**Results for films with (100) faces: ionisation energy, band gap and electron affinity**

The table below lists the ionisation energy, band gap and electron affinity of 7 films with (100) faces, which I calculated with HSEsol in VASP 6.6.1. All calculations used structures that had previously been relaxed with PBE.

```
crystal	crystal structure	film	ionisation energy (eV)	band gap (eV)	electron affinity (eV)
SnPb4SeS4(100)	I4mm	8.5 Å	5.07	1.73	3.35
Al2SbAs(100)	P-4m2	14.8 Å	5.38	1.15	4.23
AlGa2Sb3(100)	Imm2	4.4 Å	5.43	1.75	3.68
In2TeS(100)	Pmn2_1	8.5 Å	5.92	1.82	4.10
AuPS4(100)	I-4	16.4 Å	6.36	0.86	5.51
HfNF(100)	Pmn2_1	5.0 Å	6.66	3.21	3.44
AlB2N3(100)	Imm2	5.5 Å	6.71	3.94	2.77
```

The band gap and the electron affinity mostly move in opposite directions in this table: a larger band gap usually goes with a smaller electron affinity. For In2TeS(100) and SnPb4SeS4(100), the trend is reversed: In2TeS(100) has the larger band gap of the two (1.82 eV and 1.73 eV), but the electron affinity of In2TeS(100) (4.10 eV) is larger than that of SnPb4SeS4(100) (3.35 eV).

The smallest band gap in this set is that of AuPS4(100) (0.86 eV), and the largest is that of AlB2N3(100) (3.94 eV). The 3 crystals that contain sulfur have a mean band gap of 1.47 eV, compared with 2.51 eV for the others.